**Table of density of states near the Fermi level and volume per atom for crystals that contain lanthanum**

The table below lists the density of states near the Fermi level and volume per atom of 19 crystals that contain lanthanum. All values were calculated with PBEsol in the unnamed plane-wave code.

```
crystal	structure	DOS within 0.2 eV of the Fermi level (states/eV per atom)	volume per atom (Å³)
LaGaGe	I4_1md	0.34	22.544
La2Pd2Pb	P4/mbm	0.65	24.325
La3AlN	Pm-3m	0.53	25.422
LaIn	CsCl type	0.60	29.555
La2AlNiO6	P4/mmm	0.19	10.788
La6MgSi	P4/mmm	1.32	29.259
La2Al2GaAs	Imm2	0.24	23.021
LaNi2SiSn	I4mm	0.76	17.982
LaRh3B	Pm-3m	0.72	15.071
LaSe	rock salt	0.61	27.267
LaAuSi	P6_3mc	0.52	22.607
LaIr3Pb2	P6/mmm	0.53	20.814
La3InN	Pm-3m	0.50	25.986
LaS	rock salt	0.55	24.459
La2InNi2	P4/mbm	0.66	21.560
LaAlGe	P4/nmm	0.69	22.298
LaCoO3	cubic perovskite	0.82	10.806
LaCr2B6	Immm	0.44	9.367
La3Sc	Imm2	1.72	31.637
```

Of the crystals listed, La3Sc has the highest density of states near the Fermi level, at 1.72 states/eV per atom, and La2AlNiO6 has the lowest density of states near the Fermi level, at 0.19 states/eV per atom. Knowing the volume per atom of a crystal here tells one little about its density of states near the Fermi level. LaIn and La6MgSi have nearly the same volume per atom (29.555 Å³ and 29.259 Å³), but clearly different densities of states near the Fermi level: 0.60 states/eV per atom and 1.32 states/eV per atom.